Calculations with rVV10+U in the unnamed plane-wave code were carried out for 9 crystals of four elements. The table gives the resulting density and band gap.

```
crystal,density (g/cm³),band gap (eV)
KLaTi2O6 (Amm2),4.965,2.31
ZrTiPb2O6 (Pmm2),7.594,2.37
HfTiPb2O6 (Pmm2),8.726,2.39
YTiAl2O6 (I-42m),4.778,2.45
YAl2BiO6 (I-42m),6.906,2.66
YScAl2O6 (I-42m),4.704,2.95
KLaZr2O6 (Amm2),5.211,3.17
KLaHf2O6 (Amm2),7.327,3.48
LuYAl2O6 (I-42m),6.688,3.77
```

Of the crystals in the table, HfTiPb2O6 has the highest density (8.726 g/cm³) and YScAl2O6 the lowest (4.704 g/cm³). Within this set, the band gap shows no evident dependence on the density.